### A look at volume per atom and elastic constant C12 in crystals that contain aluminium

Here are 12 crystals that contain aluminium, each with its volume per atom and elastic constant C12. The numbers come from calculations with r2SCAN, run in the unnamed plane-wave code.

```
crystal    structure  volume per atom (Å³)  C12 (GPa)
TiAl2Pt      Heusler                  14.9        120
Al6AsN5         P31m                  11.9        116
ScAl2InN4       P3m1                  12.7        113
Ta6AlNi         Pm-3                  16.8        113
AlIn3N4         P3m1                  14.3        110
AlRh            P3m1                  14.4         98
Al5GaP3N3       P3m1                  15.0         71
ThAl8Cu4      I4/mmm                  15.4         68
HfZn3Al3        R-3m                  17.9         48
LaAl       CsCl type                  27.7         42
ZnAlSbSe         R3m                  26.2         34
Al3As2P        I-4m2                  22.1         30
```

Of all the crystals here, LaAl has the largest volume per atom, at 27.7 Å³. Al6AsN5 has the smallest, at 11.9 Å³. Crystals with a larger volume per atom tend to have a lower elastic constant C12. Compare TiAl2Pt with ScAl2InN4. The volume per atom is 14.9 Å³ for TiAl2Pt and 12.7 Å³ for ScAl2InN4. The elastic constant C12 is 120 GPa for TiAl2Pt and 113 GPa for ScAl2InN4. So TiAl2Pt has the larger volume per atom but the higher elastic constant C12. The tendency also breaks down for Ta6AlNi and AlRh. With 16.8 Å³, Ta6AlNi has a larger volume per atom than AlRh, which has 14.4 Å³. Even so, the elastic constant C12 of Ta6AlNi is higher, at 113 GPa versus 98 GPa. Among the crystals, 4 contain nitrogen. Their mean volume per atom is 13.5 Å³, compared with 19.4 Å³ for the others. By volume per atom, TiAl2Pt and Al5GaP3N3 are close to twins, at 14.9 Å³ and 15.0 Å³. By elastic constant C12, they are clearly apart, at 120 GPa and 71 GPa. A calculation does not prove that a crystal can be made. Some of the crystals here exist only on paper.